### Calculated electronic permittivity, static permittivity, Debye temperature and longitudinal speed of sound of crystals of space group Cmc2_1

For 8 crystals of space group Cmc2_1, the table gives the electronic permittivity, static permittivity, Debye temperature and longitudinal speed of sound, all calculated in VASP at the PBEsol level.

```
crystal    electronic relative permittivity  static relative permittivity  elastic Debye temperature (K)  longitudinal speed of sound (km/s)
RbNaS3                                 4.07                          7.46                          215.4                               3.491
CsKS3                                  4.18                          7.70                          184.7                               3.074
Mg2CdSeS2                              4.95                          7.80                          252.4                               4.740
B3P2N                                  8.67                          9.45                         1178.5                              11.968
Al2O3                                  2.58                          5.54                          577.4                               7.543
CsRbS3                                 4.10                          7.29                          162.3                               2.772
Ge2N2O                                 4.10                          7.57                          500.2                               5.947
SiSn2C3                                8.89                         12.83                          595.6                               7.197
```

The highest longitudinal speed of sound in the table belongs to B3P2N, at 11.968 km/s, and the lowest longitudinal speed of sound belongs to CsRbS3, at 2.772 km/s. In most cases, the crystals with a higher longitudinal speed of sound also show a higher Debye temperature.

Not every pair fits. The longitudinal speed of sound of Al2O3 is higher than that of SiSn2C3 (7.543 km/s against 7.197 km/s), and still the Debye temperature of Al2O3 is lower (577.4 K against 595.6 K). On average, the longitudinal speed of sound is 3.519 km/s for the 4 crystals that contain sulfur and 8.164 km/s for the rest.